The table below lists the change in volume per atom and distance to the site's neighbours of 13 point defects in crystals that contain gallium, all calculated with MACE-MPA-0 in MACE 0.3.16.

```
crystal       crystal structure                      defect  change in volume (%)  mean distance to neighbours (Å)
Al2GaN3                  P6_3mc                    12.5% Si                -0.653                             1.80
GaAlP2                      R3m   N-doped, cell of 28 atoms                -4.015                             1.96
NaGaSi2O6                  C2/c                      25% Sb                13.017                             2.04
AlGa2PN2                     Cm                      25% Zn                 0.522                             2.16
GaAlN2                   Pmn2_1   P-doped, cell of 32 atoms                 4.718                             2.23
ScGaN2                     R-3m   S-doped, cell of 28 atoms                 4.831                             2.44
AlGaInP3                   P3m1  Si-doped, cell of 24 atoms                 0.426                             2.47
Al3Ga2P4N                    Cm  Sn-doped, cell of 30 atoms                 1.263                             2.50
ScAlGa2In2N6                 Cm  Se-doped, cell of 36 atoms                 3.441                             2.56
Al3Ga2As5                   R3m  Pb-doped, cell of 30 atoms                 2.016                             2.72
Ga2In5As7                   R3m  Sn-doped, cell of 42 atoms                 1.369                             2.75
Ga4CdSb4Se                  R3m  Bi-doped, cell of 40 atoms                 1.034                             2.80
GaInSbAs                    R3m                    12.5% Te                 1.689                             2.87
```

The change in volume per atom spans the range from -4.015 % for N-doped GaAlP2 to 13.017 % for NaGaSi2O6 with 25% Sb. Taken side by side, the distance to the site's neighbours and the change in volume per atom of these crystals scatter without a clear pattern. The 4 crystals that contain phosphorus have a mean change in volume per atom of -0.451 %, the others one of 3.496 %.